Below are 13 films that contain selenium with their ionisation energy, band gap and electron affinity. The values come from calculations with PBEsol, run in VASP. The structures were relaxed with PBE before these calculations.

| crystal | crystal structure | film | ionisation energy (eV) | band gap (eV) | electron affinity (eV) |
|---|---|---|---|---|---|
| La4Se3N2(100) | Pnnm | 14.4 Å | 3.29 | 0.6 | 2.7 |
| Sc2SeC(11-20) | R-3m | 7.0 Å | 4.03 | 0.7 | 3.3 |
| Pb6SeS5(10-10) | P-3m1 | 3.7 Å | 4.57 | 0.9 | 3.7 |
| SnPb4Se5(100) | I4/mmm | 8.8 Å | 4.59 | 0.8 | 3.8 |
| Sn2SeS(100) | Pmn2_1 | 8.2 Å | 5.10 | 0.9 | 4.2 |
| BeCd2Se2S(010) | Imm2 | 6.1 Å | 5.23 | 1.3 | 3.9 |
| BaAg2SnSe4(010) | I222 | 11.6 Å | 5.35 | 1.0 | 4.3 |
| Ga2Se3(010) | – | 12 Å, Se at the surface | 5.46 | 1.2 | 4.2 |
| ZnCd2Se3(100) | I-4m2 | 6.4 Å | 5.64 | 1.4 | 4.2 |
| Hg2SeS(11-20) | P3m1 | 8.7 Å | 5.66 | 0.9 | 4.8 |
| ZnSe(10-10) | wurtzite | 10.5 Å | 5.72 | 1.6 | 4.1 |
| In2SeS(100) | Pmn2_1 | 8.2 Å | 5.74 | 1.3 | 4.5 |
| ZnCdSeS(11-20) | P3m1 | 8.2 Å | 5.91 | 1.8 | 4.1 |

At 1.8 eV, the band gap of ZnCdSeS(11-20) is the largest here. The band gap of La4Se3N2(100), 0.6 eV, is the smallest. A larger band gap goes with a higher ionisation energy in most cases here. BeCd2Se2S(010) and Hg2SeS(11-20) go against this. The band gap of BeCd2Se2S(010) is larger, 1.3 eV against 0.9 eV. Yet its ionisation energy is lower, 5.23 eV against 5.66 eV. Crystals that contain zinc, 3 of them, have a mean band gap of 1.6 eV. The remaining ones have a mean of 1.0 eV.